## Calculated volume per atom and lattice parameter c of crystals of space group P3m1 that contain nitrogen

Calculations with revPBE in ABINIT provide the volume per atom and lattice parameter c of the 7 crystals of space group P3m1 that contain nitrogen gathered in the table below. Of the quantities in the table, only the mean atomic mass is not a calculated result, being given by the formula of each crystal.

```
crystal  volume per atom (Å³)  c (Å)  mean atomic mass (u)
MgSnN2                  14.77   5.64                 42.76
GaInN2                  14.20   5.60                 53.14
YGaN2                   15.44   5.55                 46.66
MgGeN2                  12.57   5.44                 31.24
ScGaN2                  13.42   5.34                 35.67
MgSiN2                  11.26   5.34                 20.10
GaAlN2                  11.35   5.17                 31.18
```

The volume per atom and the mean atomic mass tend to go together: where the volume per atom is larger, the mean atomic mass is mostly higher as well. The tendency does not hold everywhere. Compared with GaInN2, MgSnN2 has the larger volume per atom (14.77 Å³ against 14.20 Å³) but a mean atomic mass that is lower, 42.76 u against 53.14 u. Volumes calculated with revPBE tend to be slightly larger than measured, so the resulting densities are slightly too low.